## Minimum optical phonon frequency and maximum zone-centre phonon frequency without LO shift across crystals that contain nickel

The minimum optical phonon frequency and maximum zone-centre phonon frequency without LO shift in this table come from HISS calculations in the unnamed plane-wave code and cover 10 crystals that contain nickel. The mean atomic mass is not a calculated result. It follows from the formula.

```
crystal,min. optical phonon at Γ (cm⁻¹),mean atomic mass (u),"max. phonon at Γ, no LO shift (cm⁻¹)"
NiCuPd4Sn2 (Pmmm),80.3,98.17,219.8
NiAgO2 (R-3m),-1451.7,49.64,618.1
FeNi3 (Cu3Au type),218.3,57.98,314.6
NiSi2 (fluorite),327.4,38.29,346.7
Nb2NiSi2 (Immm),122.2,60.14,506.5
CoNiO2 (R-3m),207.3,37.41,819.1
CoNi3 (Cu3Au type),220.2,58.75,315.7
Sr2NiCuP2 (P-6m2),95.7,59.90,288.0
Sr2NiCuSb2 (P-6m2),62.2,90.17,205.6
Sr2NiCuAs2 (P-6m2),77.2,74.55,223.7
```

The highest maximum zone-centre phonon frequency without LO shift in the table belongs to CoNiO2 (819.1 cm⁻¹), the lowest to Sr2NiCuSb2 (205.6 cm⁻¹). On the whole, mean atomic mass falls as maximum zone-centre phonon frequency without LO shift rises in this table, with some exceptions.

Nb2NiSi2 does not fit the trend. Compared with FeNi3, its maximum zone-centre phonon frequency without LO shift is higher (506.5 cm⁻¹ against 314.6 cm⁻¹), while its mean atomic mass is higher (60.14 u against 57.98 u). In the series Sr2NiCuP2 288.0 cm⁻¹, Sr2NiCuAs2 223.7 cm⁻¹, Sr2NiCuSb2 205.6 cm⁻¹, only one element changes, moving down its group, and the maximum zone-centre phonon frequency without LO shift goes down every time. I list imaginary phonon frequencies as negative numbers in the table. Any negative entry therefore means the structure is not stable as given. These calculations say nothing about whether every crystal listed here can actually be made, and some are known only on paper.